# Crystals that contain gallium: calculated formation energy, Young's modulus and elastic constant C44

The table below lists the formation energy, Young's modulus and elastic constant C44 of 6 crystals that contain gallium, all calculated with PET-OMat-S in UPET 0.3.1.

```json
[
  {"crystal": "Ga2NiTe4 (P-42m)", "formation energy (eV/atom)": -0.2187, "Young's modulus (GPa)": 30.7, "C44 (GPa)": 15.07},
  {"crystal": "GaTlAsP (P3m1)", "formation energy (eV/atom)": -0.0268, "Young's modulus (GPa)": 65.8, "C44 (GPa)": 23.23},
  {"crystal": "Ga4SbAs3 (P-43m)", "formation energy (eV/atom)": -0.2614, "Young's modulus (GPa)": 86.7, "C44 (GPa)": 44.29},
  {"crystal": "GaBi3Br3 (Pm-3m)", "formation energy (eV/atom)": -0.2240, "Young's modulus (GPa)": 18.0, "C44 (GPa)": 1.24},
  {"crystal": "GaAlAs2 (P-4m2)", "formation energy (eV/atom)": -0.4053, "Young's modulus (GPa)": 98.0, "C44 (GPa)": 50.45},
  {"crystal": "Lu6AlGaC2 (P4/mmm)", "formation energy (eV/atom)": -0.5384, "Young's modulus (GPa)": 174.4, "C44 (GPa)": 68.06}
]
```

The Young's modulus is highest for Lu6AlGaC2 (174.4 GPa) and lowest for GaBi3Br3 (18.0 GPa). Without exception, the crystals stand in the same order whether they are ranked by elastic constant C44 or by Young's modulus.